## Density of states near the Fermi level and mean nearest-neighbour distance for a set of crystals that contain germanium

We calculated density of states near the Fermi level and mean nearest-neighbour distance for 14 crystals that contain germanium with r2SCAN. The unnamed code was used for all runs. The results are listed below.

```
crystal           structure  DOS within 0.2 eV of the Fermi level (states/eV per atom)  mean nearest-neighbour distance (Å)
BaMgGe               P4/nmm                                                        0.1                               3.0512
ScAgGe                P-62m                                                        0.2                               2.7026
Hf4Si3Ge               P2/m                                                        0.4                               2.6951
LaIrGe               I4_1md                                                        0.4                               2.6680
ThPt2Ge2             I4/mmm                                                        0.4                               2.6590
Cu6GeSn                Pmm2                                                        0.2                               2.5878
ZrPtGe2              Pmn2_1                                                        0.4                               2.5841
LaSi2Ge2              P-3m1                                                        0.5                               2.5821
Ge2SnPb2C             I-4m2                                                        0.2                               2.5203
Pt2Ge                 P-62m                                                        0.2                               2.4794
Cr3Ge              P6_3/mmc                                                        0.7                               2.4592
Nb3Ni3Si2GeSn            Pm                                                        0.5                               2.3915
NiGeC          half-Heusler                                                        0.4                               2.2486
Ge5C                   Imm2                                                        0.0                               2.1593
```

For BaMgGe the mean nearest-neighbour distance is 3.0512 Å, the largest value here. For Ge5C it is 2.1593 Å, the smallest value. Knowing the density of states near the Fermi level of a crystal here says little about its mean nearest-neighbour distance.